Calculated ionisation energy, electron affinity and band gap of films that contain arsenic

Below are ionisation energy, electron affinity and band gap of 10 films that contain arsenic, all computed with PBE in CP2K. Before these calculations, each structure was relaxed with r2SCAN.

```
crystal,crystal structure,film,ionisation energy (eV),electron affinity (eV),band gap (eV)
Al2BAsP2(100),Imm2,5.5 Å,5.3,5.1,0.245
Al3SbAs2(11-20),P3m1,10.3 Å,4.9,4.3,0.662
Al3AsPN(11-20),P3m1,5.5 Å,5.3,4.6,0.665
AlGa2As3(100),Imm2,10.0 Å,5.0,4.2,0.813
AlIn2SbAs2(11-20),P3m1,8.6 Å,4.8,3.9,0.989
Ga4SbAsP2(11-20),R3m,8.1 Å,4.9,3.9,1.020
Al4GaAs5(010),Cm,8.0 Å,5.3,4.1,1.191
LiMgAs(110),half-Heusler,8.8 Å,4.7,3.2,1.516
AlIn2As3(100),I-4m2,4.2 Å,5.2,3.6,1.616
In2AsP(11-20),R3m,4.2 Å,5.3,3.6,1.743
```

As band gap rises, electron affinity mostly falls. Al4GaAs5(010) and AlIn2SbAs2(11-20) break the pattern. The band gap of Al4GaAs5(010) is larger (1.191 eV against 0.989 eV), but its electron affinity is larger (4.1 eV against 3.9 eV).

Averaged over the 7 crystals that contain aluminium, the electron affinity is 4.3 eV. Over the remaining crystals it is 3.6 eV. The electron affinity is largest for Al2BAsP2(100), at 5.1 eV, and smallest for LiMgAs(110), at 3.2 eV.